**Calculated distance to the site's neighbours and change in volume per atom for point defects in crystals that contain tin**

Here are 15 point defects in crystals that contain tin, each with its distance to the site's neighbours and change in volume per atom. None of these numbers is measured. They come from PBEsol calculations that I ran in GPAW.

| crystal | crystal structure | defect | mean distance to neighbours (Å) | change in volume (%) |
|---|---|---|---|---|
| CuAu2Sn3 | R-3c | 25% In | 2.91 | 4.4 |
| Ba2Sn | Pnma | Bi-doped, cell of 24 atoms | 3.73 | −0.7 |
| SiGe4Sn | P3m1 | Bi-doped, cell of 24 atoms | 2.78 | 3.5 |
| AuSn4 | Ccce | 25% Pt | 2.79 | −1.3 |
| Si4Ge7Sn | P3m1 | Bi-doped, cell of 36 atoms | 2.78 | 2.2 |
| Si4Ge3Sn | Pmm2 | 12.5% P, +4.5% biaxial strain in the (010) plane | 2.51 | 0.0 |
| Si6GeSn2C7 | P3m1 | 14.3% P | 2.23 | 7.2 |
| Si4Ge5Sn3 | P3m1 | 16.7% Al | 2.50 | −1.5 |
| Si7Ge3Sn2 | P3m1 | 14.3% P | 2.41 | −0.6 |
| TiSn3S8 | R-3m | Sb-doped, cell of 24 atoms | 2.58 | 0.1 |
| SiGe6Sn5 | P3m1 | 5.56% As | 2.56 | 0.3 |
| GeSnSeS | R3m | 25% P | 2.74 | −3.9 |
| SiGeSn2 | Pmm2 | 12.5% As | 2.65 | −1.5 |
| Si2GeSn | P3m1 | Pb-doped, cell of 36 atoms | 2.62 | 0.5 |
| CuAuSn2 | P3m1 | 16.7% Bi | 2.83 | 2.5 |

Si6GeSn2C7 with 14.3% P has the largest change in volume per atom here (7.2 %), while GeSnSeS with 25% P sits at the other end with −3.9 %. Knowing the distance to the site's neighbours of a crystal in this table does not help much in guessing its change in volume per atom. For Bi-doped SiGe4Sn and GeSnSeS with 25% P, the distances to the site's neighbours of 2.78 Å and 2.74 Å are practically the same, while the changes in volume per atom of 3.5 % and −3.9 % differ clearly.